Consider the following 6 crystals that contain aluminium. Their band gap and electronic permittivity were calculated using the unnamed plane-wave code at the r2SCAN+D4 level, and the results are given in the table. The crystal structures had been relaxed beforehand with r2SCAN. Unlike the other columns, the mean atomic mass needs no calculation beyond the formula itself. It should be borne in mind that such calculations cannot tell us whether every one of these crystals can be made. Some exist only on paper.

| crystal | structure | mean atomic mass (u) | band gap (eV) | electronic relative permittivity |
|---|---|---|---|---|
| AlGaCu2S4 | I-4 | 44.0 | 1.708 | 6.65 |
| AlAgO2 | R-3m | 41.7 | 1.866 | 5.33 |
| AlGaAg2S4 | I-4 | 55.1 | 2.043 | 5.71 |
| AlGaCdSe4 | I-4 | 75.0 | 2.391 | 5.97 |
| Al2O3 | C2/m | 20.4 | 5.576 | 3.00 |
| AlPO4 | I-4 | 20.3 | 6.500 | 2.09 |

Crystals with a higher electronic permittivity tend, on the whole, to have a smaller band gap. This does not hold for every pair. Although the electronic permittivity of AlGaCdSe4 (5.97) is higher than that of AlAgO2 (5.33), the band gap of AlGaCdSe4 is larger: 2.391 eV against 1.866 eV. No crystal in the table exceeds the band gap of AlPO4, which is 6.500 eV, and none falls below that of AlGaCu2S4, which is 1.708 eV. Averaged over the 3 crystals that contain oxygen, the band gap comes to 4.647 eV, compared with 2.047 eV for the rest.